Computed substitution energy, density of states near the Fermi level and change in volume per atom for a set of point defects in crystals that contain silicon

Calculated values of the substitution energy, density of states near the Fermi level and change in volume per atom are presented for 7 point defects in crystals that contain silicon. The calculations were carried out with CP2K at the PBE level.

```
crystal  crystal structure                                                                defect  substitution energy (eV)  DOS within 0.4 eV of the Fermi level (states/eV per atom)  change in volume (%)
W3Si5Ge                 Cm                                            In-doped, cell of 27 atoms                     2.172                                                        0.2                  2.48
SiSn                  P3m1                                            As-doped, cell of 24 atoms                     0.420                                                        0.3                 -1.27
Si7Ge                   R3  As-doped, −1.5% biaxial strain in the (0001) plane, cell of 32 atoms                     0.196                                                        0.2                  0.31
TaWSi4                C2/m                                            Ti-doped, cell of 36 atoms                    -0.100                                                        0.3                 -0.26
Si4Ge3C               Amm2                                             S-doped, cell of 32 atoms                    -2.872                                                        0.1                  3.48
SiGe4C5                 Cm                                            Bi-doped, cell of 30 atoms                     3.001                                                        0.1                  3.33
Si2GeC              P6_3mc                                             B-doped, cell of 32 atoms                    -1.460                                                        0.1                  1.11
```

Across the table, the change in volume per atom spans from -1.27 % in As-doped SiSn up to 3.48 % in S-doped Si4Ge3C. A larger change in volume per atom is, for the most part, accompanied by a lower density of states near the Fermi level. One exception is In-doped W3Si5Ge relative to B-doped Si2GeC. The change in volume per atom is 2.48 % for In-doped W3Si5Ge and 1.11 % for B-doped Si2GeC, but the density of states near the Fermi level of In-doped W3Si5Ge, 0.2 states/eV per atom, is higher than the 0.1 states/eV per atom of B-doped Si2GeC. Among the 3 crystals that contain carbon, the mean change in volume per atom is 2.64 %. The remaining crystals have a mean of 0.32 %. Only neutral defects are considered, and their energies correspond to atoms being exchanged with the pure elements.